A table of maximum atomic spin moment, outward shift of the neighbours, maximum shift of a host atom and maximum gap near the Fermi level for point defects in crystals that contain tungsten

This table gives calculated values of maximum atomic spin moment, outward shift of the neighbours, maximum shift of a host atom and maximum gap near the Fermi level for 6 point defects in crystals that contain tungsten. The calculations were done with PBEsol in the unnamed plane-wave code.

| crystal | crystal structure | defect | max. spin moment of an atom (μB) | mean outward shift of neighbours (Å) | max. shift of a host atom (Å) | max. gap near the Fermi level (eV) |
|---|---|---|---|---|---|---|
| Na2WO4 | spinel | Na-on-W antisite, cell of 56 atoms | 1.0 | 0.370 | 0.4 | 4.0 |
| CsNbWO6 | Imma | Cs vacancy, cell of 35 atoms | 0.1 | 0.021 | 0.2 | 2.9 |
| Na6WSnO8 | P2 | Na vacancy (site 2 of 6), cell of 31 atoms | 0.2 | 0.107 | 0.2 | 2.9 |
| WTe2 | – | W-on-Te antisite, sheet, cell of 36 atoms | 0.7 | 0.241 | 0.3 | 0.9 |
| Cu2WP2Cl2 | – | Cl vacancy, sheet, cell of 27 atoms | 0.3 | −0.140 | 0.7 | 0.6 |
| WMoO6 | P4cc | Mo vacancy, cell of 31 atoms | 0.3 | −0.414 | 1.8 | 0.2 |

Of the crystals in the table, the Na-on-W antisite in Na2WO4 has the largest outward shift of the neighbours, at 0.370 Å, and the Mo vacancy in WMoO6 has the smallest, at −0.414 Å. The outward shift of the neighbours and the maximum gap near the Fermi level tend to rise together in this table, although not without exception. Compared with the Cs vacancy in CsNbWO6, the W-on-Te antisite in WTe2 has the larger outward shift of the neighbours (0.241 Å against 0.021 Å), yet its maximum gap near the Fermi level of 0.9 eV is smaller than the 2.9 eV of the Cs vacancy in CsNbWO6.